### Values of minimum direct gap and volume per atom across crystals of space group R3m

The table below holds the minimum direct gap and volume per atom of 13 crystals of space group R3m, obtained from LDA calculations performed in CP2K. The mean atomic mass is not a calculated result but follows from the chemical formula.

| crystal | minimum direct gap (eV) | mean atomic mass (u) | volume per atom (Å³) |
|---|---|---|---|
| Al2O3 | 4.4 | 20.39 | 8.814 |
| ScAlN2 | 3.1 | 24.99 | 12.021 |
| MgZn3S4 | 2.1 | 43.59 | 19.559 |
| ZnS | 2.1 | 48.72 | 18.708 |
| Mg2TeSe | 1.5 | 63.80 | 29.340 |
| Zn2SeS | 1.4 | 60.45 | 20.227 |
| MgZnTe2 | 1.3 | 86.22 | 30.054 |
| MoTe2 | 1.1 | 117.05 | 24.887 |
| Zn2Cd5S7 | 1.0 | 65.52 | 22.689 |
| MgZn6O7 | 0.8 | 37.76 | 11.537 |
| GaInCdO4 | 0.6 | 51.56 | 12.538 |
| ScGeSbTe4 | 0.3 | 107.11 | 28.510 |
| In4TeSeS2 | 0.1 | 91.25 | 27.909 |

A larger minimum direct gap mostly goes with a lower mean atomic mass. Mg2TeSe departs from this trend: its minimum direct gap of 1.5 eV exceeds the 0.8 eV of MgZn6O7, yet its mean atomic mass of 63.80 u is higher than the 37.76 u of MgZn6O7. For the 5 crystals that contain tellurium, the minimum direct gap averages 0.9 eV, compared with 1.9 eV for the rest.